For 7 point defects in crystals that contain iodine, the maximum gap near the Fermi level, outward shift of the neighbours, defect formation energy and maximum shift of a host atom were calculated with PBE+D3(BJ) in VASP. The values are given below.

| crystal | crystal structure | defect | max. gap near the Fermi level (eV) | mean outward shift of neighbours (Å) | defect formation energy (eV) | max. shift of a host atom (Å) |
|---|---|---|---|---|---|---|
| Cd2I3Cl | R-3m | Cl-on-I antisite, cell of 24 atoms | 1.987 | 0.0 | −0.4 | 0.125 |
| LiAgAu2I8 | P-1 | Ag-on-Au antisite (site 1 of 2), cell of 24 atoms | 1.803 | 0.0 | 0.1 | 0.096 |
| Ag4I3Cl | P3m1 | Ag vacancy (site 1 of 4), cell of 31 atoms | 1.138 | −0.1 | 0.7 | 0.219 |
| SbSI | Pnma | Sb-on-I antisite, cell of 24 atoms | 0.353 | −0.1 | 2.6 | 0.209 |
| CdHgI4 | P-4m2 | Cd vacancy, cell of 23 atoms | 0.823 | −0.4 | 3.0 | 0.997 |
| SrI2 | fluorite | Sr vacancy, cell of 23 atoms | 3.033 | 0.1 | 6.6 | 0.060 |
| MgI2 | CdI2 type | Mg-on-I antisite, cell of 27 atoms | 2.238 | −0.6 | 8.5 | 0.654 |

The Cd vacancy in CdHgI4 has the largest maximum shift of a host atom (0.997 Å) and the Sr vacancy in SrI2 the smallest maximum shift of a host atom (0.060 Å). The outward shift of the neighbours and the maximum shift of a host atom tend to move in opposite directions. Against the tendency, the maximum shift of a host atom of the Cd vacancy in CdHgI4 is larger than that of the Mg-on-I antisite in MgI2 (0.997 Å against 0.654 Å), although the Cd vacancy in CdHgI4 has the larger outward shift of the neighbours (−0.4 Å against −0.6 Å). Neutral defects are assumed throughout. The energies are referred to exchange of atoms with the pure elements.